# Calculated band gap and effective electron mass of crystals of space group Amm2

Below are calculated values of band gap and effective electron mass for 9 crystals of space group Amm2. The calculations used LDA in GPAW. Mean atomic masses are taken from the formulas.

| crystal | mean atomic mass (u) | band gap (eV) | electron mass (mₑ) |
|---|---|---|---|
| SrCaHf2O6 | 58.07 | 3.815 | 0.778 |
| BaCaZr2O6 | 45.59 | 3.338 | 0.725 |
| Sr2HfTiO6 | 49.76 | 2.606 | 1.797 |
| YCuS2O8 | 28.71 | 2.062 | 0.552 |
| YAuS2O8 | 39.83 | 1.506 | 0.512 |
| RbNa5S6 | 32.73 | 0.635 | 0.340 |
| CsNa5S6 | 36.69 | 0.634 | 0.350 |
| KNa5S6 | 28.87 | 0.631 | 0.336 |
| Na5LiS6 | 26.19 | 0.509 | 0.333 |

A larger effective electron mass usually goes with a larger band gap here. This is a tendency, not a strict rule. Compare Sr2HfTiO6 with SrCaHf2O6. The effective electron mass of Sr2HfTiO6 is larger, at 1.797 mₑ versus 0.778 mₑ. Its band gap, at 2.606 eV versus 3.815 eV, is smaller all the same. Along KNa5S6 0.336 mₑ, RbNa5S6 0.340 mₑ, CsNa5S6 0.350 mₑ, only one element changes, each time to the next one down its group. The effective electron mass grows with each step. Measured band gaps are usually larger than those from LDA.